Table of crystals of space group R-3m with density and volume per atom

The table below lists the density and volume per atom of 17 crystals of space group R-3m, all calculated with CHGNet 0.3.0+D3(BJ) in the chgnet package.

| crystal | density (g/cm³) | volume per atom (Å³) |
|---|---|---|
| Bi2Te2S | 7.695 | 30.4 |
| MgZnO2 | 5.257 | 9.6 |
| AgBiS2 | 7.415 | 21.3 |
| KYS2 | 3.160 | 25.2 |
| ScAlN2 | 4.320 | 9.6 |
| CdCl2 | 3.921 | 25.9 |
| K2BrCl | 2.443 | 32.9 |
| MnBi2Te2Se2 | 7.614 | 27.6 |
| KNaF2 | 2.650 | 15.7 |
| Bi2Te3 | 7.935 | 33.5 |
| LaOF | 6.082 | 15.8 |
| Sb2Te2Se | 6.449 | 29.7 |
| LaSb5O12 | 6.188 | 14.0 |
| GaS | 4.075 | 20.7 |
| MgIn2Se4 | 5.080 | 26.6 |
| InAlN2 | 6.699 | 10.5 |
| NdOF | 6.644 | 14.9 |

- Splitting the table helps here: 4 crystals contain tellurium, with a mean volume per atom of 30.3 Å³, while the others average 18.7 Å³.
- Density and volume per atom don't seem to be connected in any obvious way here.
- Mean atomic mass in u, divided by volume per atom in Å³, times 1.6605: that is the density in g/cm³.